# Calculated density, density of states near the Fermi level and mean nearest-neighbour distance for crystals that contain rhodium

The table lists the density, density of states near the Fermi level and mean nearest-neighbour distance of 10 crystals that contain rhodium. I calculated all values with WC in GPAW.

| crystal | structure | density (g/cm³) | DOS within 0.2 eV of the Fermi level (states/eV per atom) | mean nearest-neighbour distance (Å) |
|---|---|---|---|---|
| RhPbAsP | P3m1 | 7.423 | 0.48 | 2.42 |
| LaRhGe3 | I4mm | 7.812 | 0.33 | 2.58 |
| LiIn2Rh | Heusler | 8.414 | 0.37 | 2.79 |
| TiRh | CsCl type | 8.553 | 1.38 | 2.67 |
| ZrRh | CsCl type | 9.288 | 0.93 | 2.82 |
| FeRh | CsCl type | 9.969 | 1.04 | 2.58 |
| LaRhPb3 | I4mm | 10.617 | 0.38 | 2.80 |
| Al2RhIr | P4/mmm | 10.827 | 0.28 | 2.59 |
| NbRh3 | Cu3Au type | 11.597 | 0.57 | 2.73 |
| TiRh2W | P4/mmm | 12.472 | 0.90 | 2.72 |

The density of states near the Fermi level is highest for TiRh (1.38 states/eV per atom) and lowest for Al2RhIr (0.28 states/eV per atom). Knowing the density of states near the Fermi level of a crystal in this set says little about its density.